# Computed density of states near the Fermi level and outward shift of the neighbours of point defects in crystals that contain molybdenum

We calculated the density of states near the Fermi level and outward shift of the neighbours of 17 point defects in crystals that contain molybdenum with PBE+D3(BJ), using VASP, and collected the results in the table below.

| crystal | crystal structure | defect | DOS within 0.4 eV of the Fermi level (states/eV per atom) | mean outward shift of neighbours (Å) |
|---|---|---|---|---|
| VMoTe2S2 | P3m1 | Te-on-Mo antisite, cell of 24 atoms | 0.49 | 0.220 |
| NbMoSe2S2 | P3m1 | Se-on-Mo antisite, cell of 24 atoms | 0.53 | 0.109 |
| WMoTe4 | P2_1/m | Te vacancy (site 2 of 4), cell of 23 atoms | 0.39 | 0.107 |
| WMo3Te5Se3 | Pm | Se vacancy (next to 2 Mo and 1 W), cell of 23 atoms | 0.37 | 0.091 |
| NbWMo2S8 | P3m1 | S vacancy (site 4 of 8), cell of 35 atoms | 0.21 | 0.055 |
| TaMo3S8 | Pmm2 | Mo vacancy (site 3 of 3), cell of 23 atoms | 0.26 | 0.044 |
| TiMoSe2S2 | P3m1 | Mo vacancy (next to 3 S and 3 Se), cell of 35 atoms | 0.49 | 0.028 |
| NbMo3S8 | Pmm2 | S vacancy (site 4 of 4), cell of 23 atoms | 0.33 | -0.019 |
| Mo4Te3SeS4 | P3m1 | Te vacancy (site 1 of 3), cell of 35 atoms | 0.12 | -0.023 |
| TaMoSe2S2 | P-6m2 | Ta-on-Se antisite, −3% biaxial strain in the (0001) plane, cell of 24 atoms | 0.31 | -0.027 |
| TaMoS4 | P-6m2 | Mo-on-Ta antisite, cell of 24 atoms | 0.28 | -0.029 |
| NbW2MoS8 | Pmm2 | S vacancy (next to 1 Mo and 2 W), cell of 23 atoms | 0.28 | -0.030 |
| NbW2MoSe8 | Pmm2 | W vacancy (site 1 of 2), cell of 23 atoms | 0.62 | -0.039 |
| TaMoSe3S | P3m1 | Se vacancy (site 1 of 3), cell of 23 atoms | 0.46 | -0.042 |
| Ta2Mo2Se3S5 | Pm | Se vacancy (site 1 of 3), cell of 23 atoms | 0.47 | -0.058 |
| TaMoTe2S2 | P-6m2 | Mo-on-Ta antisite, cell of 24 atoms | 0.47 | -0.060 |
| ReMo3Te4S4 | Pm | Te vacancy (site 2 of 4), cell of 23 atoms | 0.24 | -0.111 |

The highest density of states near the Fermi level in the table was found for the W vacancy in NbW2MoSe8, at 0.62 states/eV per atom, and the lowest for the Te vacancy in Mo4Te3SeS4, at 0.12 states/eV per atom. The outward shift of the neighbours and the density of states near the Fermi level did not follow each other in any evident way.